# Computed band gap, extinction coefficient at 589 nm and reflectance at 589 nm of crystals that contain indium

For 6 crystals that contain indium, the band gap, extinction coefficient at 589 nm and reflectance at 589 nm given here were computed with TM, using VASP. Structural relaxation was done separately, with r2SCAN, prior to the calculations reported here.

| crystal | structure | band gap (eV) | extinction coefficient at 589 nm | reflectance at 589 nm (%) |
|---|---|---|---|---|
| In6FeOs | Pmn2_1 | 0.3 | 2.141 | 50.8 |
| In3Fe | P4_2/mnm | 0.2 | 2.270 | 54.1 |
| In12FeOs3 | Amm2 | 0.3 | 1.856 | 48.7 |
| In2O3 | R-3c | 1.3 | 0.218 | 16.7 |
| VInO3 | R3c | 0.0 | 0.129 | 17.8 |
| In3Os | P4_2/mnm | 0.4 | 1.599 | 46.3 |

As a rule, though with exceptions, a crystal whose reflectance at 589 nm is higher also has a higher extinction coefficient at 589 nm. Compare VInO3 with In2O3. The former has the higher reflectance at 589 nm, 17.8 % against 16.7 %, but its extinction coefficient at 589 nm is lower, 0.129 against 0.218.